**Maximum atomic spin moment and gap between filled and empty levels of point defects in crystals that contain silicon**

For 16 point defects in crystals that contain silicon, the maximum atomic spin moment and gap between filled and empty levels were calculated with PBE using Quantum ESPRESSO. The results are collected in the following table. Structural relaxation had been performed separately, with PBEsol, before the values reported here were computed.

| crystal | crystal structure | defect | max. spin moment of an atom (μB) | gap between filled and empty levels (eV) |
|---|---|---|---|---|
| SiSn | P3m1 | Si vacancy (site 2 of 3), cell of 23 atoms | 0.001 | 0.0 |
| Si2GeN4 | Cc | N vacancy (site 1 of 4), cell of 27 atoms | 0.060 | 0.2 |
| TiSiC2 | P3m1 | Ta-doped, cell of 36 atoms | 0.081 | 0.0 |
| SiGeN2O | P2_1 | 25% F | 0.126 | 0.5 |
| Si3GeO8 | P-4 | Al-doped, cell of 24 atoms | 0.135 | 0.0 |
| Si2CO6 | C2 | N-doped, cell of 54 atoms | 0.203 | 1.1 |
| La2SiO5 | P2_1/c | Sb-doped, cell of 32 atoms | 0.243 | 0.6 |
| MgSiN2 | I-42d | Mg vacancy, cell of 31 atoms | 0.304 | 0.4 |
| ZrSiC2 | P6_3mc | 25% Sc, +1% biaxial strain in the (0001) plane | 0.352 | 0.0 |
| Si3N4 | I-43d | C-doped, cell of 28 atoms | 0.372 | 1.0 |
| SiC | wurtzite | H interstitial, cell of 49 atoms | 0.378 | 0.3 |
| Si5GeN8 | I-4 | C-doped, cell of 28 atoms | 0.380 | 1.0 |
| Y2Si2O7 | P2_1/c | 25% Zr | 0.381 | 0.2 |
| CoSi | P2_13 | 25% Fe | 0.418 | 0.0 |
| ScInSi2O7 | C2 | 14.3% N | 0.475 | 0.8 |
| Ti2Pt2SiGe | R3m | Ti-on-Pt antisite (next to 1 Ge, 3 Si and 4 Ti), cell of 24 atoms | 1.003 | 0.0 |

Of all crystals listed, the Ti-on-Pt antisite in Ti2Pt2SiGe shows the largest maximum atomic spin moment (1.003 μB). At the other end of the range stands the Si vacancy in SiSn, with 0.001 μB. Comparing the columns for maximum atomic spin moment and gap between filled and empty levels reveals no consistent trend. With a maximum atomic spin moment of 0.380 μB, C-doped Si5GeN8 is nearly matched by Y2Si2O7 with 25% Zr (0.381 μB) in this respect, yet the gap between filled and empty levels differs markedly, being 1.0 eV for C-doped Si5GeN8 and 0.2 eV for Y2Si2O7 with 25% Zr.